## Calculated density of states near the Fermi level and substitution energy across point defects in crystals that contain germanium

The table lists 11 point defects in crystals that contain germanium. For each one it gives the density of states near the Fermi level and substitution energy. All values were calculated with PBEsol in GPAW.

```
crystal     crystal structure                      defect  DOS within 0.4 eV of the Fermi level (states/eV per atom)  substitution energy (eV)
Si5Ge2C                  Pmm2  Sn-doped, cell of 32 atoms                                                       0.06                      0.13
Si3Ge3Sn2                  Cm  Al-doped, cell of 32 atoms                                                       0.12                      0.09
Si4GeC                   P3m1  Al-doped, cell of 24 atoms                                                       0.16                      0.07
Si3Ge5Sn3C               P3m1  Sb-doped, cell of 36 atoms                                                       0.18                      0.86
WSiGe                      Cm  Bi-doped, cell of 36 atoms                                                       0.22                      3.49
TaGe2                  P6_222  Al-doped, cell of 27 atoms                                                       0.32                     -0.20
CdCuGe                   Ima2  Bi-doped, cell of 24 atoms                                                       0.35                      0.22
GeSb2Te4                 R-3m  Cd-doped, cell of 28 atoms                                                       0.43                     -0.27
SrPd2Ge2               I4/mmm  As-doped, cell of 25 atoms                                                       0.53                     -0.18
Hf6Ni16Ge7              Fm-3m  In-doped, cell of 29 atoms                                                       0.61                      1.53
Hf3Ge2                 P4/mbm   Y-doped, cell of 30 atoms                                                       0.65                      0.62
```

The density of states near the Fermi level and the substitution energy vary here without a clear connection. Bi-doped WSiGe has the highest substitution energy in the table, at 3.49 eV. Cd-doped GeSb2Te4 has the lowest, at -0.27 eV. The defects are neutral. Their energies are for atoms exchanged with the pure elements.